## Calculated formation energy and shear modulus of crystals of space group P4/mmm

For 12 crystals of space group P4/mmm, UPET 0.3.1 calculations at the PET-OMat-S level give the formation energy and shear modulus shown below. Such calculations say nothing about whether every one of these crystals can be made, and some have been described only on paper.

| crystal | formation energy (eV/atom) | shear modulus (GPa) |
|---|---|---|
| CsRbSn2Br6 | -1.3409 | 7.98 |
| KGdIr2Se6 | -0.5386 | 18.27 |
| MgVPBr | -0.3179 | 36.17 |
| MgVPCl | -0.5119 | 41.44 |
| Mn4Fe5Pt | 0.0541 | 59.38 |
| TiAl | -0.4130 | 62.19 |
| Ti2TaNbRu4 | -0.4937 | 71.23 |
| FeCoPtMo | -0.1153 | 87.13 |
| TiVCo4Sn2 | -0.2387 | 88.00 |
| BeFeCo2 | -0.1395 | 97.09 |
| Co5Ni2Pt3 | -0.0194 | 102.45 |
| Mn3FeCo12 | 0.0413 | 148.18 |

As formation energy rises, shear modulus mostly rises too. Against this tendency, the formation energy of Mn4Fe5Pt exceeds that of TiVCo4Sn2 (0.0541 eV/atom against -0.2387 eV/atom), while its shear modulus is lower: 59.38 GPa against 88.00 GPa.

Another exception: MgVPBr has a higher formation energy than Ti2TaNbRu4 (-0.3179 eV/atom against -0.4937 eV/atom) and still a lower shear modulus (36.17 GPa against 71.23 GPa). Of all entries, Mn3FeCo12 has the highest shear modulus (148.18 GPa) and CsRbSn2Br6 the lowest (7.98 GPa).